Calculated work function and mean nearest-neighbour distance of films that contain carbon

The table below lists the work function and mean nearest-neighbour distance of 13 films that contain carbon, calculated with r2SCAN in VASP 6.6.1.

| crystal | crystal structure | film | work function (eV) | mean nearest-neighbour distance (Å) |
|---|---|---|---|---|
| Zr3C2(0001) | R-3c | 5.4 Å | 4.21 | 2.031 |
| Hf4CN(010) | Cmmm | 15.1 Å | 3.47 | 2.225 |
| Hf2TiC3(10-10) | P-3m1 | 5.5 Å | 3.77 | 2.069 |
| Si4SnC(100) | Imm2 | 5.4 Å | 5.07 | 2.129 |
| V2AsC(11-20) | P6_3/mmc | 7.7 Å | 4.60 | 2.121 |
| ZrTa2C3(001) | I4/mmm | 6.8 Å | 3.56 | 2.200 |
| HfC(001) | – | 12 Å, Hf at the surface | 4.11 | 2.271 |
| Ti2NbCN2(010) | Imm2 | 8.6 Å | 2.97 | 2.056 |
| Si7C(100) | C2/m | 7.5 Å | 4.95 | 2.056 |
| TiTa2C3(001) | Immm | 14.0 Å | 4.00 | 2.165 |
| SiC(100) | Pmma | 6.0 Å | 4.40 | 1.743 |
| ScBC(11-20) | P6_3/mmc | 7.3 Å | 3.42 | 1.903 |
| Nb2C(11-20) | CdI2 type | 6.2 Å | 3.27 | 2.107 |

With a work function of 5.07 eV, Si4SnC(100) stands at the top of the set. Ti2NbCN2(010) stands at the bottom, with 2.97 eV. The data do not indicate a systematic dependence of the work function on the mean nearest-neighbour distance.